Below are the density of states near the Fermi level, density, formation energy and mean nearest-neighbour distance of 12 crystals that contain titanium. All values were calculated with PBE using VASP.

| crystal | DOS within 0.2 eV of the Fermi level (states/eV per atom) | density (g/cm³) | formation energy (eV/atom) | mean nearest-neighbour distance (Å) |
|---|---|---|---|---|
| Ti2NiCuO6 (R3) | 0.4 | 5.04 | −2.030 | 1.9209 |
| Ti2SiCN2 (P3m1) | 0.2 | 4.90 | −0.964 | 2.0366 |
| Ba2TiRuO6 (Amm2) | 0.4 | 6.62 | −2.464 | 2.1388 |
| ZrTi3N4 (Cmmm) | 0.4 | 5.88 | −1.699 | 2.1487 |
| TiCdSO2 (P4/mmm) | 0.1 | 4.94 | −1.699 | 2.2003 |
| TiVSi4 (Amm2) | 0.5 | 4.26 | −0.420 | 2.4834 |
| TiSnAs2S2 (Imm2) | 0.5 | 5.15 | −0.411 | 2.5329 |
| ZrTi2MoSi4 (Pmm2) | 0.6 | 5.17 | −0.418 | 2.5770 |
| Ti2InS3 (P-3m1) | 0.6 | 4.36 | −1.090 | 2.6098 |
| TiNi3Ru3W (Pmm2) | 1.0 | 11.22 | −0.192 | 2.6179 |
| TiNbAl5Co (P4/mmm) | 0.7 | 4.56 | −0.285 | 2.6812 |
| TiNbAl6 (Cmmm) | 0.3 | 3.93 | −0.415 | 2.7131 |

The largest mean nearest-neighbour distance in the table belongs to TiNbAl6 (2.7131 Å), the smallest to Ti2NiCuO6 (1.9209 Å). The table shows a tendency for a higher formation energy to go along with a larger mean nearest-neighbour distance.

Not every pair follows this. For Ti2SiCN2, the formation energy is higher than for TiCdSO2 (−0.964 eV/atom against −1.699 eV/atom), but the mean nearest-neighbour distance is smaller (2.0366 Å against 2.2003 Å). Similarly, the formation energy of TiVSi4 (−0.420 eV/atom) is higher than that of Ti2InS3 (−1.090 eV/atom), and yet the mean nearest-neighbour distance of TiVSi4, 2.4834 Å, is smaller than the 2.6098 Å of Ti2InS3. Calculated densities with PBE are usually slightly too low, since the volumes come out slightly larger than measured.